Table 1 gives calculated values of band gaps for 7 crystals that contain oxygen. The calculations used G0W0@PBE and were run in VASP 6.6.1. The crystal structures were relaxed beforehand with PBEsol. The mean atomic mass is included for reference. It is obtained from the formula rather than computed.

```
crystal    structure  band gap (eV)  mean atomic mass (u)
TiSiO4         F-43m            7.1                  23.3
GaPO4            I-4            7.9                  27.4
ZrHf2TiO8       P2/m            4.0                  52.0
Ga2O3           R-3c            4.5                  37.5
TeO3            R-3c            2.8                  43.9
YNbO4          P-4m2            2.9                  41.0
Na3VO4         I-42m            6.2                  23.0
```

In most cases, a larger band gap goes with a lower mean atomic mass. The trend does not hold for GaPO4 relative to Na3VO4. The band gap is larger for GaPO4 (7.9 eV) than for Na3VO4 (6.2 eV). The mean atomic mass of GaPO4 (27.4 u) is nonetheless higher than that of Na3VO4 (23.0 u). The band gap ranges from 2.8 eV for TeO3 to 7.9 eV for GaPO4.